Here are calculated formation energy and maximum atomic spin moment for 7 crystals of space group P-4m2 that contain oxygen. The calculations were done with r2SCAN in VASP.

```
crystal   formation energy (eV/atom)  max. spin moment of an atom (μB)
HfVW2O8                        −2.57                             1.868
HfTi2VO8                       −3.28                             1.039
Mn3PtO                         −0.95                             4.102
HfVO4                          −3.10                             1.092
TaVO4                          −2.83                             1.864
Hf3VO8                         −3.48                             1.110
HfVMo2O8                       −2.57                             1.685
```

Crystals with a larger maximum atomic spin moment mostly have a higher formation energy as well, though not in every case. TaVO4 does not fit the trend. Compared with HfVMo2O8, its maximum atomic spin moment is larger (1.864 μB against 1.685 μB), while its formation energy is lower (−2.83 eV/atom against −2.57 eV/atom). Formation energy ranges from −3.48 eV/atom for Hf3VO8 up to −0.95 eV/atom for Mn3PtO.